### Band gaps for a set of crystals that contain silver

For 10 crystals that contain silver we tabulate the band gaps. These are computed results, obtained with HSEsol using VASP. We take the structures as relaxed with r2SCAN, a separate method from the one behind the tabulated values. Unlike the other columns, the mean atomic mass is fixed by the formula and was not computed.

| crystal | band gap (eV) | mean atomic mass (u) |
|---|---|---|
| AgPSe (Pnma) | 0.000 | 72.61 |
| CuAgBr2 (P4/mmm) | 1.647 | 82.81 |
| BaAg2SnS4 (I222) | 1.327 | 75.00 |
| BaAgAs (P6_3/mmc) | 0.561 | 106.71 |
| Ag3Bi2SbS6 (P-3m1) | 0.701 | 87.97 |
| Ba2AgSb (Heusler) | 0.459 | 126.07 |
| Ag3AsS4 (I-42m) | 1.445 | 65.85 |
| Mg2AgSb (Heusler) | 0.000 | 69.56 |
| Cu3AgP4Se4 (Pm) | 0.000 | 61.52 |
| Ag3PO4 (P-43n) | 1.679 | 52.32 |

We find no clear pattern linking the band gap to the mean atomic mass in this set.